# Crystals that contain antimony: calculated Poisson's ratio, volume per atom and Debye temperature

Listed below are 11 crystals that contain antimony together with their Poisson's ratio, volume per atom and Debye temperature. These quantities were computed at the PBE level, and the unnamed code was used for all calculations.

```
crystal           structure  Poisson's ratio  volume per atom (Å³)  elastic Debye temperature (K)
Ba2SbPO6              Fm-3m            0.290                 13.52                            449
Nb3Sb                 Pm-3n            0.293                 18.56                            381
LiSbS3                  R3c            0.261                 20.73                            318
TaRuSb         half-Heusler            0.325                 19.74                            308
Al3In3SbAs3P2          P31m            0.274                 26.33                            296
AlInSbP                  Cm            0.267                 27.96                            285
AlSb            zinc blende            0.255                 30.15                            282
AlInSbP                 R3m            0.267                 28.17                            282
Y4BiSb3               Pm-3m            0.252                 30.30                            248
AlGa2InSb4               Cm            0.253                 31.61                            234
Sb2Te2Se             P2_1/m            0.210                 33.12                            136
```

Among the crystals considered, Sb2Te2Se has the largest volume per atom, at 33.12 Å³, while the smallest volume per atom, 13.52 Å³, is obtained for Ba2SbPO6. Crystals with a larger volume per atom tend to have a lower Debye temperature. A deviation is observed for LiSbS3 compared with TaRuSb. Its volume per atom is larger (20.73 Å³ against 19.74 Å³), but its Debye temperature (318 K) is higher than that of TaRuSb (308 K). For the 5 crystals that contain aluminium, the volume per atom averages 28.84 Å³, against 22.66 Å³ for all other entries.